Band gap and mean nearest-neighbour distance in sheets that contain antimony

For 10 sheets that contain antimony I give here the band gap and mean nearest-neighbour distance. The values come from my own calculations with PBE, run in Quantum ESPRESSO 7.5.

| crystal | band gap (eV) | mean nearest-neighbour distance (Å) |
|---|---|---|
| ScSbTe2Se2 | 0.00 | 2.780 |
| BiSbI6 | 2.31 | 3.068 |
| CoBiSbTe4 | 0.00 | 2.873 |
| GeSb2Te3Se | 0.21 | 2.954 |
| SbN | 1.79 | 2.107 |
| Fe2SbPSe6 | 0.00 | 2.353 |
| GaSb | 0.00 | 2.567 |
| InSbS3 | 1.01 | 2.661 |
| Ga2SbPSe6 | 0.78 | 2.452 |
| InSbTe2S | 0.27 | 2.877 |

The 4 crystals that contain tellurium have a mean band gap of 0.12 eV. The others average 0.98 eV. Between band gap and mean nearest-neighbour distance there is no evident link in these data.